## Results for crystals that contain germanium: elastic constant C44 and Debye temperature

Each of the 7 crystals that contain germanium in the table has been treated with r2SCAN in VASP, and the elastic constant C44 and Debye temperature given there are the results of these calculations.

| crystal | structure | C44 (GPa) | elastic Debye temperature (K) |
|---|---|---|---|
| Si5Ge | P3m1 | 61 | 582.75 |
| Si2Ge | P3m1 | 60 | 525.20 |
| Ba3GeO | Pm-3m | 26 | 239.31 |
| Si7Ge | I-42m | 81 | 599.93 |
| SrAlGeH | P3m1 | 42 | 401.30 |
| GeSiO3 | cubic perovskite | 206 | 814.59 |
| Be2Ge | antifluorite | 87 | 573.43 |

Of the crystals listed, GeSiO3 has the highest elastic constant C44, at 206 GPa, and Ba3GeO the lowest, at 26 GPa. Where the elastic constant C44 is higher, the Debye temperature is usually higher too. The tendency is not without exceptions. Thus Be2Ge has a higher elastic constant C44 than Si5Ge (87 GPa against 61 GPa), yet its Debye temperature is lower: 573.43 K compared with 582.75 K. Taken together, the 4 crystals that contain silicon reach a mean elastic constant C44 of 102 GPa. For the remaining crystals the mean is 52 GPa.